The values of density, effective hole mass and band gap shown here for 10 crystals that contain sulfur come from r2SCAN calculations carried out in VASP 6.6.1.

```
crystal     structure  density (g/cm³)  hole mass (mₑ)  band gap (eV)
Mg2ZnCdS4          Cm            3.281             0.5           2.65
AlGaTeS2         P4_3            3.708             1.7           2.69
Ga3InS6            P1            3.748             0.9           2.28
ZrSnSe2S2         P-4            3.813             1.5           1.38
Y2GaInS6        P-6m2            3.880             0.7           0.69
GaIn3Cd2S8         C2            4.208             0.6           1.40
MgCd4S5           I-4            4.234             0.4           1.99
Mg2Cd2Te3S       Pmm2            4.534             0.6           1.59
ZnCd5SeS5          Cm            4.809             0.4           1.52
Cd4Te2SeS       P-42m            5.461             0.2           0.92
```

In this set, Mg2ZnCdS4 has the lowest density, at 3.281 g/cm³, and Cd4Te2SeS the highest density, at 5.461 g/cm³. On the whole, crystals with a larger effective hole mass have a lower density, though the trend is not strict. One exception is ZrSnSe2S2 against Mg2ZnCdS4: ZrSnSe2S2 has the larger effective hole mass (1.5 mₑ against 0.5 mₑ), yet its density is higher, at 3.813 g/cm³ compared with 3.281 g/cm³. The mean density is 4.694 g/cm³ for the 3 crystals that contain selenium and 3.942 g/cm³ for all the others.